This entry covers 10 crystals that contain calcium. Their minimum direct gaps were calculated with HSE06@PBE, using GPAW 26.7.0. Before these calculations, each structure had been relaxed with rev-vdW-DF2. Unlike the other columns, the mean atomic mass follows directly from the formula.

\begin{tabular}{lrrr}
\hline
crystal & structure & minimum direct gap (eV) & mean atomic mass (u) \\
\hline
CaPb2I6 & P3m1 & 3.020 & 135 \\
Ca3SnI8 & P3m1 & 2.852 & 105 \\
Ca3SnBr8 & P3m1 & 3.291 & 73 \\
CaSn3O4 & Cm & 1.710 & 58 \\
CaSnCl4 & P4/nmm & 4.153 & 50 \\
CaSnO2 & P4mm & 2.446 & 48 \\
Ca3SnCl8 & P3m1 & 3.865 & 44 \\
CaGeCl4 & P4/nmm & 4.369 & 42 \\
Ca2SO & P-4m2 & 3.983 & 32 \\
Ca3SO6 & P2\_1/m & 5.335 & 25 \\
\hline
\end{tabular}

The minimum direct gap tends to fall as the mean atomic mass rises. Some crystals do not follow this. CaPb2I6 has a higher mean atomic mass than CaSn3O4, at 135 u against 58 u. Yet its minimum direct gap is larger, at 3.020 eV against 1.710 eV.